### Minimum direct gaps in crystals that contain silicon

This table covers 15 crystals that contain silicon. It gives their minimum direct gaps, calculated with HSE03. The program was VASP. The crystal structures were relaxed beforehand with a different method, r2SCAN. The mass column needs no calculation. The formula fixes it.

```
crystal        structure  mean atomic mass (u)  minimum direct gap (eV)
Sr2MgSi2O7       P-42_1m                 30.64                     6.34
ZrHf2SiO8           C222                 50.36                     5.32
Hf2SiSnO8           Cmm2                 52.65                     4.47
HfSi2GeO8           Immm                 36.27                     4.20
HfSi2SnO8           Immm                 40.11                     4.20
Mg2SiSnO6             Cm                 29.14                     3.82
HfTiSi2O8           Immm                 34.21                     2.70
Mg2Si       antifluorite                 25.56                     2.41
Si13Ge                R3                 31.27                     1.91
Si13Sn                R3                 34.56                     1.86
Si13C                 R3                 26.94                     1.78
AlSiP3              Pnma                 29.60                     1.73
Si9C                 I-4                 26.48                     1.55
Si3Ge2              Imm2                 45.90                     0.82
Si5Sn             P2_1/m                 43.19                     0.72
```

Sorting by mean atomic mass gives no clear order in the minimum direct gap. The minimum direct gap ranges from 0.72 eV for Si5Sn to 6.34 eV for Sr2MgSi2O7. The mean minimum direct gap is 4.44 eV for the 7 crystals that contain oxygen, and 1.60 eV for the rest.